# Calculated values of maximum atomic spin moment and maximum gap near the Fermi level for point defects in crystals that contain oxygen

Using r2SCAN0 in VASP 6.6.1, we calculated the maximum atomic spin moment and maximum gap near the Fermi level of 10 point defects in crystals that contain oxygen, which the table below summarizes. The crystal structures had been relaxed with PBEsol before these calculations.

| crystal | crystal structure | defect | max. spin moment of an atom (μB) | max. gap near the Fermi level (eV) |
|---|---|---|---|---|
| MgO | rock salt | N-doped, cell of 32 atoms | 0.538 | 5.6 |
| KAlGeO4 | P31c | 25% Si | 0.274 | 2.8 |
| Li2NbBiO6 | R-3 | Hf-doped, cell of 40 atoms | 0.082 | 2.7 |
| LiAlO2 | P3m1 | Pb-doped, cell of 36 atoms | 0.217 | 4.8 |
| ZrHfSi2O8 | I-4m2 | In-doped, cell of 36 atoms | 0.217 | 6.2 |
| FeSbO4 | Cmmm | O vacancy (next to 2 Fe and 1 Sb), cell of 23 atoms | 4.325 | 3.8 |
| MgZnO2 | R-3m | Ag-doped, cell of 28 atoms | 0.457 | 2.2 |
| Ta3SbO10 | Pm | Ti-doped, cell of 28 atoms | 0.469 | 2.4 |
| La2O3 | P-3m1 | Cu interstitial, cell of 31 atoms | 0.236 | 2.8 |
| Hf2TiVO8 | Cm | 12.5% N | 0.000 | 3.9 |

Values of the maximum gap near the Fermi level lie between 2.2 eV, for Ag-doped MgZnO2, and 6.2 eV, for In-doped ZrHfSi2O8. No systematic trend connects the maximum atomic spin moment with the maximum gap near the Fermi level in the table.